This table covers 14 crystals that contain zinc. For each, the mean nearest-neighbour distance and effective electron mass were computed with LDA. VASP 6.6.1 was used.

```json
[
  {"crystal": "MgZnHg2Te4", "structure": "I-4", "mean nearest-neighbour distance (Å)": 2.6729, "electron mass (mₑ)": 0.04},
  {"crystal": "NaLiZn3Te4", "structure": "P-43m", "mean nearest-neighbour distance (Å)": 2.6505, "electron mass (mₑ)": 0.10},
  {"crystal": "Mg3Zn2CdSe6", "structure": "P3m1", "mean nearest-neighbour distance (Å)": 2.4864, "electron mass (mₑ)": 0.12},
  {"crystal": "Mg2Zn3CdSe6", "structure": "P31m", "mean nearest-neighbour distance (Å)": 2.4540, "electron mass (mₑ)": 0.11},
  {"crystal": "Zn4CdSe5", "structure": "I-4m2", "mean nearest-neighbour distance (Å)": 2.4375, "electron mass (mₑ)": 0.08},
  {"crystal": "ZnIn2Se2S2", "structure": "Cmm2", "mean nearest-neighbour distance (Å)": 2.3926, "electron mass (mₑ)": 0.14},
  {"crystal": "Zn2HgSeS2", "structure": "Cm", "mean nearest-neighbour distance (Å)": 2.3496, "electron mass (mₑ)": 0.08},
  {"crystal": "MgZn4HgS6", "structure": "R3m", "mean nearest-neighbour distance (Å)": 2.3220, "electron mass (mₑ)": 0.16},
  {"crystal": "Zn4CdS5", "structure": "I-4m2", "mean nearest-neighbour distance (Å)": 2.3201, "electron mass (mₑ)": 0.16},
  {"crystal": "MgZn2S3", "structure": "Cc", "mean nearest-neighbour distance (Å)": 2.3166, "electron mass (mₑ)": 0.20},
  {"crystal": "SrHf2ZnO6", "structure": "P4/mmm", "mean nearest-neighbour distance (Å)": 2.1779, "electron mass (mₑ)": 0.28},
  {"crystal": "Mg7ZnO8", "structure": "Cmmm", "mean nearest-neighbour distance (Å)": 2.0778, "electron mass (mₑ)": 0.36},
  {"crystal": "ZnCdSn2O6", "structure": "R3", "mean nearest-neighbour distance (Å)": 2.0460, "electron mass (mₑ)": 0.19},
  {"crystal": "Mg3ZnC4N8", "structure": "R-3m", "mean nearest-neighbour distance (Å)": 1.4575, "electron mass (mₑ)": 0.64}
]
```

- On the whole, the mean nearest-neighbour distance is smaller in crystals whose effective electron mass is larger. The trend is not without exceptions.
- One exception is Mg3Zn2CdSe6 compared with Zn2HgSeS2: Mg3Zn2CdSe6 has the larger effective electron mass of the two (0.12 mₑ against 0.08 mₑ), yet its mean nearest-neighbour distance is larger (2.4864 Å against 2.3496 Å).
- The tendency is likewise broken by SrHf2ZnO6 and ZnCdSn2O6. For SrHf2ZnO6, an effective electron mass of 0.28 mₑ is obtained. For ZnCdSn2O6, 0.19 mₑ is obtained. So SrHf2ZnO6 has the larger effective electron mass. Its mean nearest-neighbour distance of 2.1779 Å is still larger than that of ZnCdSn2O6 (2.0460 Å).
- At the top of the range in effective electron mass stands Mg3ZnC4N8, with 0.64 mₑ. At the bottom stands MgZnHg2Te4, with 0.04 mₑ.